# Point defects in crystals that contain silicon: substitution energy and distance to the site's neighbours

For 15 point defects in crystals that contain silicon, we calculate the substitution energy and distance to the site's neighbours with PET-MAD-S 1.6, running the calculations in UPET, and collect the results in the table below.

```
crystal,crystal structure,defect,substitution energy (eV),mean distance to neighbours (Å)
MoSi2,P6_222,"Sn-doped, cell of 27 atoms",6.5,2.7462
Cu2HgSiSe4,I-4,"B-doped, cell of 32 atoms",1.0,2.1057
V3Si,Pm-3n,"Hf-doped, cell of 32 atoms",1.0,2.8002
SiC,I4/mmm,"B-doped, +2% biaxial strain in the (001) plane, cell of 32 atoms",0.9,2.0560
NiRuSi2,P4/mmm,"Ir-doped, cell of 32 atoms",0.7,2.6884
MoSiC2,P3m1,"B-doped, cell of 48 atoms",0.7,2.0581
TiSiC2,P3m1,"V-doped, cell of 36 atoms",0.6,1.9212
SiGe,P1,"As-doped, cell of 48 atoms",0.2,2.4461
ZrTiSi2Ge2,P2,"Hf-doped, cell of 24 atoms",0.2,2.8117
TaSiC2,R3m,"P-doped, cell of 28 atoms",0.2,2.2795
BaPtSi3,I4mm,"Sr-doped, cell of 25 atoms",-0.1,3.3385
SrAuSi3,I4mm,"Al-doped, cell of 25 atoms",-0.2,2.6271
SiGe2Sn,R3m,"Ga-doped, cell of 28 atoms",-0.5,2.4979
Si3Ge3SnC,Pmm2,"Ga-doped, cell of 32 atoms",-0.8,2.4279
Si4GeC3,Amm2,"P-doped, cell of 32 atoms",-1.9,2.1716
```

Knowing the distance to the site's neighbours of a crystal here tells us little about its substitution energy. Compare Sn-doped MoSi2 and Hf-doped V3Si: almost equal in distance to the site's neighbours (2.7462 Å and 2.8002 Å), they part ways in substitution energy (6.5 eV and 1.0 eV).

Each defect is neutral, and its energy describes the exchange of atoms with the pure elements.